Table of density, formation energy and mean nearest-neighbour distance, crystals that contain palladium

For 8 crystals that contain palladium, density, formation energy and mean nearest-neighbour distance were calculated with PW91, using GPAW. The results are tabulated below.

| crystal | density (g/cm³) | formation energy (eV/atom) | mean nearest-neighbour distance (Å) |
|---|---|---|---|
| CaPdCl6 (R-3) | 2.950 | -1.127 | 2.409 |
| CaPdF6 (R-3) | 3.490 | -2.317 | 1.981 |
| Li3Pd (I4/mmm) | 3.552 | -0.318 | 2.705 |
| CaPdBr6 (R-3) | 4.351 | -0.953 | 2.575 |
| NiPdRuSi6 (P3m1) | 5.329 | -0.260 | 2.406 |
| NiPdSi (half-Heusler) | 7.519 | -0.445 | 2.402 |
| Lu2Ga8Pd (P4/mmm) | 8.255 | -0.478 | 2.780 |
| FePd3 (Cu3Au type) | 10.574 | -0.098 | 2.751 |

Crystals with a higher density mostly have a higher formation energy as well. The tendency does not hold for Lu2Ga8Pd and Li3Pd. Despite a higher density (8.255 g/cm³ against 3.552 g/cm³), Lu2Ga8Pd has a lower formation energy, -0.478 eV/atom against -0.318 eV/atom. At the top of the density range is FePd3 with 10.574 g/cm³. At the bottom is CaPdCl6 with 2.950 g/cm³. The 3 crystals that contain calcium have a mean density of 3.597 g/cm³. The others average 7.046 g/cm³.